## Crystals of three elements: bulk modulus, density and transverse speed of sound from calculation

Using UPET 0.3.1, the bulk modulus, density and transverse speed of sound of the 14 crystals of three elements collected in this table were computed with PET-MAD-S 1.6.

```
crystal           structure  bulk modulus (GPa)  density (g/cm³)  transverse speed of sound (km/s)
CuAg2Sn              P2_1/m               87.50              9.5                               1.5
Hg4TeSe3                 Cm               43.16              7.8                               1.1
Al2CoRu             Heusler              199.39              7.2                               4.2
BaMoO3     cubic perovskite              166.01              7.1                               3.6
TlGeI3                 Cmcm               19.19              5.9                               1.3
Zn5Cd2Te7               R3m               43.76              5.6                               1.9
ScGaAs2                R-3m               88.58              5.5                               2.1
CaWO4              I4_1/amd               79.71              5.3                               2.4
YScN2                    Cm              161.05              5.2                               5.1
Si6SnPb                 R3m               69.24              4.3                               3.0
TiVSi2                 R-3m              126.79              4.2                               3.8
Si5Ge2C3                 C2              140.38              3.9                               5.3
Sc2CS                   R3m               78.99              2.8                               2.6
CsK3Cl4               Pm-3m               16.66              2.3                               2.0
```

Among these crystals, Si5Ge2C3 has the highest transverse speed of sound, 5.3 km/s, and Hg4TeSe3 the lowest transverse speed of sound, 1.1 km/s. Moving to entries with a higher transverse speed of sound, one usually finds that the bulk modulus is higher as well.

This does not hold for Si6SnPb compared with CuAg2Sn. With a higher transverse speed of sound, 3.0 km/s versus 1.5 km/s, Si6SnPb nonetheless has a lower bulk modulus, 69.24 GPa versus 87.50 GPa. On average, crystals that contain silicon (3 of them) show a transverse speed of sound of 4.0 km/s, and the others one of 2.5 km/s.